The table lists the minimum direct gap, electron affinity and ionisation energy of 11 films that contain arsenic. We calculate all values with PBE0@PBE in GPAW. For the geometry, we rely on a prior relaxation with PBEsol.

```
crystal             crystal structure                     film  minimum direct gap (eV)  electron affinity (eV)  ionisation energy (eV)
Ir2SbAsS2(001)                   P2_1                    5.9 Å                    1.635                   4.122                    5.75
Al2GaAs2P(11-20)                 P3m1                    5.9 Å                    1.771                   4.515                    6.12
InAs(110)                           –   9 Å, As at the surface                    2.068                   3.528                    5.60
Ga5SbAs4(100)                    Imm2                    8.2 Å                    2.149                   3.390                    5.54
Al7Sb2As5(110)                      –  14 Å, Sb at the surface                    2.216                   3.959                    5.45
AlInAs2(11-20)                    R3m                   12.5 Å                    2.408                   3.538                    5.81
Al2In2As3P(010)                    Cm                   10.3 Å                    2.505                   3.777                    5.91
Al2GaIn3As3P3(010)                 Cm                   12.3 Å                    2.680                   3.530                    5.95
Si2Ge2AsN3O2(100)                   –  10 Å, As at the surface                    3.058                   3.154                    6.21
AlGa2AsP2(010)                     Cm                    3.9 Å                    3.475                   3.102                    6.42
AgAsO2(001)                        C2                   18.9 Å                    4.544                   2.235                    6.47
```

Of all the crystals here, AgAsO2(001) shows the highest ionisation energy, at 6.47 eV, while Al7Sb2As5(110) shows the lowest ionisation energy, at 5.45 eV. The minimum direct gap and the ionisation energy mostly rise together: a larger minimum direct gap usually comes with a higher ionisation energy.

The trend breaks for Al7Sb2As5(110) and Ir2SbAsS2(001). Although the minimum direct gap of Al7Sb2As5(110) is larger (2.216 eV, compared with 1.635 eV for Ir2SbAsS2(001)), the ionisation energy of Al7Sb2As5(110) is lower (5.45 eV, compared with 5.75 eV). The same happens with AlInAs2(11-20) and Al2GaAs2P(11-20). AlInAs2(11-20) has the larger minimum direct gap, at 2.408 eV compared with 1.771 eV for Al2GaAs2P(11-20), but its ionisation energy is lower, at 5.81 eV against 6.12 eV. Taking the 3 crystals that contain antimony as one group, we obtain a mean ionisation energy of 5.58 eV. The other crystals give 6.06 eV.